Using MACE-MPA-0 in MACE 0.3.16, the elastic constant C44, mean nearest-neighbour distance and bulk modulus were calculated for 12 crystals of space group P31m, and these values make up the table below.

| crystal | C44 (GPa) | mean nearest-neighbour distance (Å) | bulk modulus (GPa) |
|---|---|---|---|
| NbAlN | 69.09 | 2.06 | 228 |
| Ta5SiC6 | 91.41 | 2.03 | 213 |
| HfV2Si3C6 | 75.01 | 1.92 | 190 |
| HfAlN | 49.17 | 2.11 | 172 |
| ZrAlN | 40.46 | 2.12 | 156 |
| CaZn5O6 | 31.25 | 2.02 | 115 |
| YSc3Ga3In2P9 | 32.08 | 2.61 | 90 |
| In6P5N | 24.46 | 2.42 | 71 |
| Al3Ga2InAs6 | 24.02 | 2.50 | 68 |
| In6As3P2N | 19.60 | 2.45 | 62 |
| In6Sb5N | 19.00 | 2.58 | 48 |
| NiBi2 | 9.24 | 2.68 | 44 |

The mean nearest-neighbour distance ranges from 1.92 Å for HfV2Si3C6, which has the smallest mean nearest-neighbour distance, up to 2.68 Å for NiBi2, which has the largest mean nearest-neighbour distance. Crystals with a larger mean nearest-neighbour distance tend to have a lower bulk modulus, although this is a general tendency and not a strict rule. An example that breaks the trend is YSc3Ga3In2P9, whose mean nearest-neighbour distance of 2.61 Å is larger than the 2.45 Å of In6As3P2N, but whose bulk modulus of 90 GPa is higher than the 62 GPa of In6As3P2N. The same kind of deviation also appears for NbAlN and HfV2Si3C6. Although NbAlN has the larger mean nearest-neighbour distance, with 2.06 Å compared to 1.92 Å for HfV2Si3C6, its bulk modulus is higher, at 228 GPa against 190 GPa. With a mean nearest-neighbour distance of 2.03 Å, Ta5SiC6 is very close to CaZn5O6 at 2.02 Å, yet the bulk modulus of Ta5SiC6 is 213 GPa compared with 115 GPa for CaZn5O6.